The table below lists the band gaps of 9 crystals of space group C2/c, calculated with PBEsol in GPAW 26.7.0. The crystal structures were relaxed beforehand with LDA, a different method from the one used for these values. The column with the mean atomic mass needs no calculation, since the formula fixes it.

```
crystal    mean atomic mass (u)  band gap (eV)
PtAs2                       115          0.347
K2Pb2Se5                     99          0.844
Ta3WC4                       97          0.000
PdAs2                        85          0.349
K2Sn2Se5                     79          0.869
NiAs2                        70          0.281
TiSiGe                       50          0.000
Ni4B3                        38          0.000
CaMgSi2O6                    22          5.323
```

Replacing one element by the one below it in the same group does not move the band gap in a single direction: NiAs2 0.281 eV, PdAs2 0.349 eV, PtAs2 0.347 eV. No clear tendency links the band gap to the mean atomic mass in this table.